I calculated the effective hole mass and band gap for 6 crystals of space group Cm with PBE+D3(BJ), using VASP 6.6.1, and list the results below. All structures used here had first been relaxed with PBE.

| crystal | hole mass (mₑ) | band gap (eV) |
|---|---|---|
| Al2Ga2InAs5 | 0.10 | 0.482 |
| Zn3Cd5Te8 | 0.16 | 0.687 |
| Cd5Pb3Te8 | 0.80 | 0.974 |
| Al5Sb2As2P | 0.34 | 0.993 |
| Na4GeCS6 | 3.03 | 1.292 |
| Si4GeC5 | 0.47 | 1.420 |

At the top end of band gap is Si4GeC5 with 1.420 eV. At the bottom end is Al2Ga2InAs5 with 0.482 eV. I see a general tendency for effective hole mass and band gap to increase together. Cd5Pb3Te8 and Al5Sb2As2P go against this: Cd5Pb3Te8 has the larger effective hole mass of the two (0.80 mₑ against 0.34 mₑ), yet its band gap is smaller (0.974 eV against 0.993 eV).